We calculated the maximum zone-centre phonon frequency without LO shift and minimum optical phonon frequency for 7 crystals of space group Fd-3m with PET-OMat-S in UPET, and the results are listed below. The mean atomic mass only depends on which atoms are in the formula, so it is not part of the calculated results.

<table>
<tr><th>crystal</th><th>max. phonon at Γ, no LO shift (cm⁻¹)</th><th>min. optical phonon at Γ (cm⁻¹)</th><th>mean atomic mass (u)</th></tr>
<tr><td>LiRhO2</td><td>502.61</td><td>112</td><td>35.5</td></tr>
<tr><td>V2Si2O7</td><td>875.85</td><td>108</td><td>24.5</td></tr>
<tr><td>PtS2</td><td>345.31</td><td>94</td><td>86.4</td></tr>
<tr><td>CdCu</td><td>157.08</td><td>93</td><td>88.0</td></tr>
<tr><td>Al3O4</td><td>615.09</td><td>-50</td><td>20.7</td></tr>
<tr><td>Y2Ti2O7</td><td>751.35</td><td>-80</td><td>35.0</td></tr>
<tr><td>RbMo2O6</td><td>505.12</td><td>-985</td><td>41.5</td></tr>
</table>

The maximum zone-centre phonon frequency without LO shift runs from 157.08 cm⁻¹ for CdCu up to 875.85 cm⁻¹ for V2Si2O7. As a general tendency, the mean atomic mass is lower where the maximum zone-centre phonon frequency without LO shift is higher. V2Si2O7 and Al3O4 go against this. With 875.85 cm⁻¹, V2Si2O7 has the higher maximum zone-centre phonon frequency without LO shift (for Al3O4 it is 615.09 cm⁻¹), but the mean atomic mass of V2Si2O7, 24.5 u, is higher than that of Al3O4, 20.7 u. A quick word on reading this table: a negative phonon frequency here stands for an imaginary frequency. It tells us that the structure is not stable in this form.